# Density of states near the Fermi level and defect formation energy of point defects in crystals that contain indium

PBE calculations with VASP were performed for 9 point defects in crystals that contain indium, and the resulting density of states near the Fermi level and defect formation energy are given in the table.

```
crystal	crystal structure	defect	DOS within 0.4 eV of the Fermi level (states/eV per atom)	defect formation energy (eV)
Ta6InSn	Pm-3	In vacancy, cell of 31 atoms	1.143	3.321
InPt5P	P4/mmm	In-on-P antisite, cell of 28 atoms	0.285	1.933
GaIn3Pt2	P-4m2	In vacancy (site 2 of 3), cell of 23 atoms	0.419	1.353
InBiSb2Te6	Imm2	Te vacancy (site 5 of 6), cell of 29 atoms	0.465	1.209
MnInNi2	Heusler	Mn-on-Ni antisite, cell of 32 atoms	0.736	1.096
In2Ag	I4/mcm	In vacancy, cell of 23 atoms	0.425	0.622
In	fcc	In vacancy, cell of 26 atoms	0.517	0.411
Al3In	I4/mmm	In-on-Al antisite (site 1 of 2), cell of 36 atoms	0.455	0.394
InAu2BiSb2	R3m	Sb vacancy (10-fold site), cell of 23 atoms	0.447	0.287
```

With 1.143 states/eV per atom, the density of states near the Fermi level of the In vacancy in Ta6InSn is the highest in the set. The lowest density of states near the Fermi level, 0.285 states/eV per atom, is calculated for the In-on-P antisite in InPt5P. For the crystals considered here, defect formation energy and density of states near the Fermi level vary largely independently of each other. All defects are neutral. Their energies are given with respect to exchange of atoms with the pure elements.